## Films with (11-20) faces: calculated ionisation energy, electron affinity and band gap

The table lists the ionisation energy, electron affinity and band gap of 10 films with (11-20) faces, calculated with PBE in VASP 6.6.1.

```
crystal,crystal structure,film,ionisation energy (eV),electron affinity (eV),band gap (eV)
MnCdS2(11-20),R3m,6.1 Å,4.7,4.40,0.33
CdHgS2(11-20),P3m1,8.4 Å,5.9,4.58,1.35
SrPbTe2(11-20),R-3m,4.7 Å,4.9,2.69,2.17
Ga4InAs5(11-20),R3m,4.1 Å,5.2,3.70,1.51
CuInS2(11-20),P6_3/mmc,9.8 Å,5.5,4.58,0.91
NaYO2(11-20),R-3m,6.8 Å,4.2,1.65,2.58
NaS(11-20),P6_3/mmc,4.5 Å,3.9,2.09,1.79
Sn3TeSe2(11-20),P-3m1,8.7 Å,4.6,3.87,0.76
Pb4TeSeS2(11-20),R3m,6.6 Å,4.6,3.89,0.73
ScAl6In2N9(11-20),–,"10 Å, Sc at the surface",4.5,2.97,1.51
```

The mean electron affinity is 3.91 eV among the 5 crystals that contain sulfur and 2.98 eV among the remainder. Crystals with a larger band gap tend to have a smaller electron affinity. Comparing CdHgS2(11-20) with Pb4TeSeS2(11-20) gives a counterexample. The band gap of CdHgS2(11-20) (1.35 eV) exceeds that of Pb4TeSeS2(11-20) (0.73 eV), while the electron affinity of CdHgS2(11-20) (4.58 eV) is larger than that of Pb4TeSeS2(11-20) (3.89 eV).